Calculated density and bulk modulus of crystals of three elements

For 9 crystals of three elements, the table gives the density and bulk modulus as calculated with SevenNet-l3i5 in SevenNet.

```
crystal   structure  density (g/cm³)  bulk modulus (GPa)
TaWGe          I4mm           14.732               236.9
PdIrGe        P-62m           13.315               179.1
TaNb3Co8        R3m           10.093               225.9
VCu2Ge       P4/mmm            7.944               156.3
Mn2SiGe        P2_1            7.025               154.3
VAlGe          Fdd2            5.724               144.2
GeSeS        P4/mbm            4.632                64.4
Si5Ge6Pb         Cm            4.624                64.6
MgSnP2         P3m1            3.297                49.1
```

With 236.9 GPa, TaWGe tops the table in bulk modulus, and MgSnP2 comes last with 49.1 GPa. The density mostly increases along with the bulk modulus: a higher bulk modulus usually comes with a higher density. The tendency does not hold for TaNb3Co8 and PdIrGe. With a bulk modulus of 225.9 GPa, TaNb3Co8 exceeds PdIrGe (179.1 GPa) in this respect, but its density of 10.093 g/cm³ is lower than that of PdIrGe, which is 13.315 g/cm³.